Density, formation energy and mean nearest-neighbour distance across a set of crystals of space group P6_3/m

For 10 crystals of space group P6_3/m, we collect here the density, formation energy and mean nearest-neighbour distance as calculated with MACE-MPA-0+D3(BJ) using MACE.

| crystal | density (g/cm³) | formation energy (eV/atom) | mean nearest-neighbour distance (Å) |
|---|---|---|---|
| NaMo3Se3 | 6.5 | −0.6226 | 2.70 |
| Sn3N4 | 5.8 | 0.1450 | 2.04 |
| Ge3N4 | 5.2 | −0.2080 | 1.84 |
| Ge3Sb2O9 | 4.7 | −1.7403 | 1.79 |
| La2Si3O9 | 4.2 | −3.3328 | 1.74 |
| Si3N4 | 3.2 | −1.2857 | 1.73 |
| Si3Bi2O9 | 5.5 | −2.4900 | 1.71 |
| Si3Sb2O9 | 4.0 | −2.4845 | 1.69 |
| Si3As2O9 | 3.2 | −2.3907 | 1.66 |
| SiP2O7 | 2.9 | −2.5191 | 1.55 |

Of all entries, Sn3N4 shows the highest formation energy, 0.1450 eV/atom, and La2Si3O9 the lowest, −3.3328 eV/atom. The mean nearest-neighbour distance and the formation energy tend to rise together, with a larger mean nearest-neighbour distance generally accompanied by a higher formation energy. La2Si3O9 does not fit this tendency: its mean nearest-neighbour distance is larger than that of Si3As2O9 (1.74 Å against 1.66 Å), yet its formation energy is lower (−3.3328 eV/atom against −2.3907 eV/atom). Of the crystals in the table, 6 contain oxygen. Their mean formation energy is −2.4929 eV/atom, against −0.4928 eV/atom for the others. The series Si3N4 −1.2857 eV/atom, Ge3N4 −0.2080 eV/atom, Sn3N4 0.1450 eV/atom shows the formation energy growing steadily as one element moves down its group.